### Computed density, formation energy and volume per atom for crystals of space group I-4m2 that contain phosphorus

The following table summarizes the density, formation energy and volume per atom of 17 crystals of space group I-4m2 that contain phosphorus, as calculated with ABINIT at the PBEsol level.

```
crystal,density (g/cm³),formation energy (eV/atom),volume per atom (Å³)
Al2GaAsP2,3.415,-0.4661,21.1
AlGa2P3,3.539,-0.4610,20.3
In2BAsP2,5.009,0.0980,20.8
GaIn2AsP2,4.943,-0.2329,24.4
In3As2P,5.328,-0.1894,27.3
AlIn2Sb2P,4.974,-0.1035,29.5
GaIn2P3,4.605,-0.2506,23.6
AlGa2AsP2,3.987,-0.4234,21.1
Y2VPO8,4.288,-3.1168,12.5
AlIn2As2P,4.772,-0.2706,25.4
AlSb2P3,4.054,0.1388,24.8
In2BAs2P,5.337,0.1083,21.8
BaGaCuP2,5.559,-0.6151,19.9
CaGaCuP2,4.437,-0.5231,17.6
SrGaCuP2,5.037,-0.5832,18.6
AlB2Sb2P,4.819,0.2882,18.6
GaIn2As2P,5.237,-0.2231,25.4
```

Within this set, the density and the formation energy appear to be unrelated.